Distance to the site's neighbours and change in volume per atom of point defects in crystals that contain oxygen

Listed here are 13 point defects in crystals that contain oxygen together with their distance to the site's neighbours and change in volume per atom. The values were computed with MACE-MPA-0 in MACE.

<table>
<tr><th>crystal</th><th>crystal structure</th><th>defect</th><th>mean distance to neighbours (Å)</th><th>change in volume (%)</th></tr>
<tr><td>MgSiO3</td><td>R-3</td><td>Au-doped, cell of 70 atoms</td><td>2.409</td><td>1.941</td></tr>
<tr><td>SnSiO4</td><td>Cmmm</td><td>6.25% N</td><td>2.017</td><td>0.365</td></tr>
<tr><td>Zr3HfO8</td><td>I-42m</td><td>Y-doped, cell of 48 atoms</td><td>2.254</td><td>1.317</td></tr>
<tr><td>ZnGeO3</td><td>R3c</td><td>P-doped, cell of 40 atoms</td><td>2.225</td><td>4.655</td></tr>
<tr><td>GeSnO4</td><td>Cmmm</td><td>N-doped, cell of 24 atoms</td><td>1.966</td><td>0.375</td></tr>
<tr><td>TiO2</td><td>P2_1/c</td><td>12.5% Nb</td><td>2.082</td><td>2.908</td></tr>
<tr><td>ZrO2</td><td>Pca2_1</td><td>Ti-doped, cell of 48 atoms</td><td>2.151</td><td>−0.279</td></tr>
<tr><td>HfO2</td><td>rutile</td><td>12.5% F</td><td>2.284</td><td>1.829</td></tr>
<tr><td>NaLiTaNbO6</td><td>R3</td><td>Pb-doped, cell of 40 atoms</td><td>2.559</td><td>4.959</td></tr>
<tr><td>Mg3CuO4</td><td>Pm-3m</td><td>Fe-doped, cell of 32 atoms</td><td>2.103</td><td>1.025</td></tr>
<tr><td>BiFeO3</td><td>R3c</td><td>Cu-doped, cell of 40 atoms</td><td>2.111</td><td>−0.743</td></tr>
<tr><td>Mg2Zn3O5</td><td>Cm</td><td>11.1% Al</td><td>1.807</td><td>−0.521</td></tr>
<tr><td>MgZnAl4O8</td><td>F-43m</td><td>Si-doped, cell of 28 atoms</td><td>1.834</td><td>−1.192</td></tr>
</table>

Of all entries, Pb-doped NaLiTaNbO6 has the largest change in volume per atom (4.959 %) and Si-doped MgZnAl4O8 the smallest (−1.192 %). The data show that a larger distance to the site's neighbours is usually found alongside a larger change in volume per atom. An exception is found in N-doped GeSnO4 and Cu-doped BiFeO3: the change in volume per atom of N-doped GeSnO4 is larger (0.375 % against −0.743 %), but its distance to the site's neighbours of 1.966 Å is smaller than the 2.111 Å of Cu-doped BiFeO3.